Table of electron affinity, band gap and mean nearest-neighbour distance, calculated with r2SCAN in the unnamed code, covering 11 films with (11-20) faces that contain oxygen.

```
crystal            crystal structure                     film  electron affinity (eV)  band gap (eV)  mean nearest-neighbour distance (Å)
KClO3(11-20)                     R3m                   17.1 Å                     1.0            5.7                                1.757
Al2O3(11-20)                     R3m                    6.0 Å                     2.1            4.8                                1.771
RbSrCO3F(11-20)                P-6m2                    7.9 Å                     1.3            4.2                                1.841
LiNbO3(11-20)                    R3c                    5.1 Å                     2.6            4.0                                1.851
AlGaO3(11-20)                    R-3                    9.9 Å                     4.3            3.0                                1.846
ZnGeO3(11-20)                    R-3                    5.0 Å                     4.7            2.7                                1.847
ScInO3(11-20)                    R3c                    5.5 Å                     4.2            2.5                                2.031
MgGaInO4(11-20)                  R3m                    5.0 Å                     3.9            2.1                                1.939
ZnCdO2(11-20)                   P3m1                    6.7 Å                     4.6            1.2                                1.964
Sc2InCu3O6(11-20)                  –  10 Å, In at the surface                     3.3            1.1                                1.870
ScGaCu2O4(11-20)               P-3m1                    4.6 Å                     3.3            1.1                                1.851
```

- Most crystals with a larger band gap have a smaller mean nearest-neighbour distance, but the trend is not strict.
- Compare ScInO3(11-20) with ScGaCu2O4(11-20): ScInO3(11-20) has the larger band gap (2.5 eV against 1.1 eV) but the larger mean nearest-neighbour distance (2.031 Å against 1.851 Å).
- ScInO3(11-20) has the largest mean nearest-neighbour distance, at 2.031 Å. KClO3(11-20) has the smallest, at 1.757 Å.